Comparison of point defects in crystals that contain iron by density of states near the Fermi level and maximum atomic spin moment

The table lists the density of states near the Fermi level and maximum atomic spin moment of 9 point defects in crystals that contain iron, calculated with PBEsol in SIESTA. Before these calculations, the geometries were relaxed with r2SCAN.

```
crystal,crystal structure,defect,DOS within 0.4 eV of the Fermi level (states/eV per atom),max. spin moment of an atom (μB)
Ba3FeBi2O9,P-3m1,"O interstitial, cell of 31 atoms",0.142,3.6
Sr2Fe2Se2OF2,I4/mmm,"Fe interstitial, cell of 37 atoms",0.397,3.5
Fe2CoGe,F-43m,"Ni-doped, cell of 32 atoms",0.642,2.6
MnFeNi3Pd3,Pmmm,16.7% Li,0.688,3.7
Fe5SiB2,I4/mcm,"Ni-doped, cell of 32 atoms",0.829,2.2
Fe2O3,R-3c,8.33% P,0.861,3.6
MnFe2O4,spinel,"Pt-doped, cell of 28 atoms",0.868,4.5
Mn2Fe3Ni7,Fmmm,14.3% Ag,0.899,3.3
AlFe3,Fm-3m,12.5% Pb,0.955,2.5
```

Between the density of states near the Fermi level and the maximum atomic spin moment of these crystals there is no clear connection. Splitting the table into the 4 crystals that contain oxygen and the rest gives a mean density of states near the Fermi level of 0.567 states/eV per atom for the first group and 0.803 states/eV per atom for the second.